We compute the maximum atomic spin moment and maximum gap near the Fermi level of 9 point defects in crystals that contain oxygen with LDA, using GPAW, and collect the results in the table below. We relax all crystal structures with r2SCAN before these calculations.

| crystal | crystal structure | defect | max. spin moment of an atom (μB) | max. gap near the Fermi level (eV) |
|---|---|---|---|---|
| LuScTa2O8 | P2 | Mo-doped, cell of 24 atoms | 0.75 | 2.5 |
| ZrTiPb2O6 | Pmm2 | 16.7% F | 0.68 | 2.4 |
| CdSb2O6 | P-31m | Mo-doped, cell of 27 atoms | 0.61 | 1.9 |
| Hf2GeSnO8 | Pmmm | Hf vacancy (site 2 of 3), cell of 23 atoms | 0.37 | 2.0 |
| HfSiO4 | I4_1/amd | 25% Na | 0.30 | 4.4 |
| BeO | P4_2/mnm | Be vacancy, cell of 31 atoms | 0.26 | 6.9 |
| InBO3 | R-3c | In vacancy, cell of 39 atoms | 0.18 | 2.8 |
| CO2 | P4_12_12 | Li interstitial, cell of 25 atoms | 0.16 | 3.0 |
| CsClO3 | P2_1/m | 25% Se | 0.14 | 4.6 |

A larger maximum gap near the Fermi level mostly goes with a smaller maximum atomic spin moment in this set. One exception is Mo-doped LuScTa2O8: its maximum gap near the Fermi level is larger than that of Mo-doped CdSb2O6 (2.5 eV against 1.9 eV), yet its maximum atomic spin moment is larger (0.75 μB against 0.61 μB).